Calculated mean nearest-neighbour distance, ionisation energy, band gap and electron affinity of films with (110) faces

The table lists the mean nearest-neighbour distance, ionisation energy, band gap and electron affinity of 11 films with (110) faces, as calculated with LDA in Quantum ESPRESSO.

```
crystal         crystal structure                    film  mean nearest-neighbour distance (Å)  ionisation energy (eV)  band gap (eV)  electron affinity (eV)
NbBO4(110)               I4_1/amd                   8.7 Å                                 1.56                     8.2            2.8                     5.4
SiO2(110)                  rutile                  14.7 Å                                 1.73                     8.2            4.0                     4.2
TiO2(110)                P4_2/mnm                   9.7 Å                                 1.87                     7.7            1.4                     6.3
B5As2P3(110)                    –  8 Å, As at the surface                                 1.92                     5.4            0.3                     5.1
InP(110)              zinc blende                  10.3 Å                                 2.50                     5.3            0.9                     4.4
AlSb(110)             zinc blende                  19.5 Å                                 2.63                     5.0            0.6                     4.4
Pb2SeS(110)                P4/mmm                   6.0 Å                                 2.69                     4.5            1.3                     3.2
Sc2InN3(110)               I4/mmm                   4.5 Å                                 2.14                     4.3            1.1                     3.2
Sc3AlInN5(110)               I4mm                   4.4 Å                                 2.07                     4.0            0.8                     3.3
ScAlN2(110)                P4/mmm                   8.5 Å                                 2.05                     3.9            1.2                     2.6
YScAl2N4(110)                   –   8 Å, Y at the surface                                 2.04                     2.2            0.2                     1.9
```

Among the crystals listed, TiO2(110) has the largest electron affinity, at 6.3 eV, and YScAl2N4(110) the smallest, at 1.9 eV. The ionisation energy is mostly higher where the electron affinity is larger. Against this trend, the ionisation energy of B5As2P3(110) (5.4 eV) is lower than that of SiO2(110) (8.2 eV), even though the electron affinity of B5As2P3(110) (5.1 eV) is larger than that of SiO2(110) (4.2 eV). For the 4 crystals that contain scandium, the electron affinity averages 2.8 eV, whereas the remaining crystals average 4.7 eV.